# Calculation record: lattice parameter b and maximum zone-centre phonon frequency without LO shift of crystals of space group I2_12_12_1

The following table holds the lattice parameter b and maximum zone-centre phonon frequency without LO shift of 6 crystals of space group I2_12_12_1. The values come from calculations in VASP 6.6.1 with PBEsol.

```
crystal,b (Å),"max. phonon at Γ, no LO shift (cm⁻¹)"
CaSiAsP,6.727,492.99
ZnSiSbP,5.727,422.42
AlAuSeS,5.712,411.01
AlGaSbAs,5.914,350.08
ScAgTeS,6.264,336.35
ZnSiBiSb,6.182,318.99
```

In the table, the maximum zone-centre phonon frequency without LO shift of CaSiAsP (492.99 cm⁻¹) is the highest, and that of ZnSiBiSb (318.99 cm⁻¹) the lowest. Within this table, knowing the lattice parameter b of a crystal does not indicate its maximum zone-centre phonon frequency without LO shift.